So far I have finished 10 crystals that contain selenium. The table shows their maximum zone-centre phonon frequency without LO shift and transverse speed of sound, all calculated with Stillinger-Weber in LAMMPS.

| crystal | max. phonon at Γ, no LO shift (cm⁻¹) | transverse speed of sound (km/s) |
|---|---|---|
| ZnCdSeS (Pmm2) | 430 | 2.686 |
| Zn4TeSe2S (Pmm2) | 428 | 2.625 |
| Zn6Te3Se2S (Pm) | 416 | 2.477 |
| Zn2Cd2TeSe3 (Fmm2) | 306 | 2.311 |
| Zn4Te3Se (Pm) | 306 | 2.158 |
| Zn4Te3Se (Pmm2) | 308 | 2.148 |
| Zn3CdHg2Se6 (Cm) | 322 | 1.998 |
| ZnCd2Te2Se (I-4m2) | 266 | 1.977 |
| Hg3SeS2 (P3m1) | 344 | 1.676 |
| CdHg4Te4Se (I-4) | 200 | 1.452 |

The transverse speed of sound ranges from 1.452 km/s for CdHg4Te4Se to 2.686 km/s for ZnCdSeS. Broadly, a crystal with a higher transverse speed of sound also has a higher maximum zone-centre phonon frequency without LO shift in these results. The trend does not hold for Zn2Cd2TeSe3 and Hg3SeS2. Although the transverse speed of sound of Zn2Cd2TeSe3 is higher (2.311 km/s compared with 1.676 km/s), its maximum zone-centre phonon frequency without LO shift of 306 cm⁻¹ is lower than the 344 cm⁻¹ of Hg3SeS2. The 3 crystals that contain mercury have a mean transverse speed of sound of 1.709 km/s, while the others average 2.340 km/s.